This entry covers 10 crystals of space group Pmc2_1. Their density and maximum atomic spin moment come from PBEsol calculations run in VASP 6.6.1. The mean atomic mass in the table is not a calculated result. It follows directly from the formula.

\begin{tabular}{lrrr}
\hline
crystal & mean atomic mass (u) & density (g/cm³) & max. spin moment of an atom (μB) \\
\hline
TaIr2MoSi2 & 120 & 13.878 & 0.335 \\
NbIr2MoSi2 & 105 & 12.159 & 0.301 \\
VPdPtSi & 95 & 11.281 & 0.943 \\
Co4GeSn & 71 & 9.694 & 0.816 \\
MnFeW2Si4 & 74 & 9.456 & 1.151 \\
CrCoAs2 & 65 & 7.997 & 1.544 \\
CdCoO2 & 51 & 6.227 & 2.523 \\
FeGeSeS & 60 & 5.540 & 3.181 \\
MnFeH2O4 & 22 & 4.586 & 3.480 \\
Mg3NiSi2O8 & 23 & 3.662 & 1.593 \\
\hline
\end{tabular}

TaIr2MoSi2 has the highest density in the table, at 13.878 g/cm³, and Mg3NiSi2O8 the lowest, at 3.662 g/cm³. A higher density tends to come with a higher mean atomic mass in this table.

Co4GeSn does not fit this tendency. Its density is higher than that of MnFeW2Si4 (9.694 g/cm³ against 9.456 g/cm³), yet its mean atomic mass is lower (71 u against 74 u). On average, the density comes to 4.825 g/cm³ for the 3 crystals that contain oxygen and to 10.001 g/cm³ for the remaining ones.